# Point defects in crystals that contain copper compared by maximum gap near the Fermi level and change in volume per atom

Here we turn to 11 point defects in crystals that contain copper. Their maximum gap near the Fermi level and change in volume per atom, as calculated with PBEsol in the unnamed code, are listed in the table that follows.

| crystal | crystal structure | defect | max. gap near the Fermi level (eV) | change in volume (%) |
|---|---|---|---|---|
| Cu2ZnSnSe4 | I-4 | Lu-doped, cell of 32 atoms | 0.2 | 0.3 |
| CuSbS2 | Pnma | Pd-doped, cell of 32 atoms | 0.4 | 0.7 |
| ZnCu2SiSe4 | I-4 | Al-doped, cell of 32 atoms | 0.5 | 1.1 |
| CuIrGeS4 | Imma | Al-doped, cell of 28 atoms | 0.6 | -0.3 |
| Cu2SiS3 | Cc | Sn-doped, cell of 36 atoms | 0.7 | 2.3 |
| SrCu2S2 | I4/mmm | P-doped, cell of 25 atoms | 0.7 | 0.5 |
| CuPN2 | I-42d | Cl-doped, cell of 32 atoms | 0.7 | 5.4 |
| CuP2 | P2_1/c | Ag-doped, cell of 24 atoms | 0.7 | 2.2 |
| BaYCuS3 | Cmcm | Pb-doped, cell of 36 atoms | 1.0 | 3.2 |
| InCuSiSe4 | I-4 | Ga-doped, cell of 35 atoms | 1.0 | -0.1 |
| Ba2CuO2F | R-3m | Mg-doped, cell of 42 atoms | 1.4 | 0.7 |

The maximum gap near the Fermi level does not appear to follow the change in volume per atom in any clear way across this table. The change in volume per atom ranges from -0.3 % for Al-doped CuIrGeS4 up to 5.4 % for Cl-doped CuPN2.